Here are 7 point defects in crystals that contain arsenic, and for each one we've got the maximum shift of a host atom, defect formation energy and density of states near the Fermi level, computed with r2SCAN+rVV10 using the unnamed plane-wave code.

| crystal | crystal structure | defect | max. shift of a host atom (Å) | defect formation energy (eV) | DOS within 0.4 eV of the Fermi level (states/eV per atom) |
|---|---|---|---|---|---|
| Nb2AsC | P6_3/mmc | As vacancy, cell of 31 atoms | 0.0 | 2.640 | 0.38 |
| TaNbAsP | Imm2 | P vacancy, cell of 35 atoms | 0.1 | 4.780 | 0.28 |
| NaFeAs | P4/nmm | Na vacancy, cell of 23 atoms | 0.1 | 1.047 | 0.59 |
| SrCu4As2 | R-3m | Sr vacancy, cell of 27 atoms | 0.1 | 3.179 | 0.22 |
| ThSc3As4 | Pm-3m | Sc vacancy, cell of 31 atoms | 0.1 | 4.159 | 0.18 |
| Pd3Pb2As | R-3m | Pb-on-Pd antisite, cell of 24 atoms | 0.2 | 1.625 | 0.36 |
| Al3GaIn2As6 | C2/m | In vacancy, cell of 35 atoms | 0.6 | 1.165 | 0.34 |

Crystals with a higher density of states near the Fermi level mostly have a lower defect formation energy. The As vacancy in Nb2AsC and the In vacancy in Al3GaIn2As6 don't follow the trend. The density of states near the Fermi level of the As vacancy in Nb2AsC is 0.38 states/eV per atom, that of the In vacancy in Al3GaIn2As6 0.34 states/eV per atom, yet the As vacancy in Nb2AsC has the higher defect formation energy: 2.640 eV against 1.165 eV.